## Computed band gaps for a set of crystals of space group P-4m2

Using VASP with HSE03, I calculated the band gaps of 11 crystals of space group P-4m2, and these are the values. All structures come from an earlier relaxation with r2SCAN. Only the mean atomic mass is not a calculated quantity here, since it follows from the formula.

| crystal | band gap (eV) | mean atomic mass (u) |
|---|---|---|
| In2SbAs | 0.00 | 106.58 |
| In2SbP | 0.21 | 95.59 |
| Ga3InSb4 | 0.40 | 101.38 |
| In2AsP | 0.69 | 83.88 |
| GaInP2 | 1.61 | 61.62 |
| Ga2AsP | 1.75 | 61.34 |
| Al2AsP | 1.76 | 39.96 |
| LaNbO4 | 2.47 | 49.30 |
| LuNbO4 | 2.69 | 55.31 |
| ScNbO4 | 2.98 | 33.64 |
| GaAlN2 | 3.95 | 31.18 |

GaAlN2 has the largest band gap in the table (3.95 eV), and In2SbAs has the smallest band gap (0.00 eV). Crystals with a higher mean atomic mass mostly have a smaller band gap. An exception to this tendency: LuNbO4 has a mean atomic mass of 55.31 u, above the 39.96 u of Al2AsP, but its band gap (2.69 eV) is larger than that of Al2AsP (1.76 eV). For the 3 crystals that contain antimony, the band gap averages 0.20 eV, while the others average 2.24 eV. In the series Al2AsP 1.76 eV, Ga2AsP 1.75 eV, In2AsP 0.69 eV, where one element moves down a group, the band gap falls at each step.